## Calculated values of elastic constant C11 and mean nearest-neighbour distance for crystals that contain carbon

Using UPET 0.3.1, we computed the elastic constant C11 and mean nearest-neighbour distance of 13 crystals that contain carbon at the PET-MAD-S 1.6 level. The results are listed in the table.

| crystal | structure | C11 (GPa) | mean nearest-neighbour distance (Å) |
|---|---|---|---|
| Ta4Nb3C7 | R-3m | 402.50 | 2.229 |
| ZrMoCN | P-3m1 | 415.13 | 2.253 |
| Ta4Ge3C | P-43m | 116.21 | 2.227 |
| HfTi4CN4 | R3m | 460.10 | 2.145 |
| Ti4Ge3C | P-43m | 75.21 | 2.197 |
| TiAlCN | R3m | 562.00 | 2.084 |
| GeSiC2 | P6_3mc | 439.22 | 1.907 |
| Si4SnC3 | P3m1 | 251.90 | 1.950 |
| Zr2Hf2AsC3 | R-3m | 350.29 | 2.353 |
| SnC | P6_3mc | 262.42 | 2.184 |
| Nb2Mo2As3C | P3m1 | 296.51 | 2.454 |
| ZrC | rock salt | 450.55 | 2.362 |
| TiMo3CN3 | P3m1 | 429.90 | 2.155 |

With an elastic constant C11 of 562.00 GPa, TiAlCN stands at the upper end of the range, while Ti4Ge3C, at 75.21 GPa, marks the lower end. The mean nearest-neighbour distance does not follow the elastic constant C11 in any clear way across the table.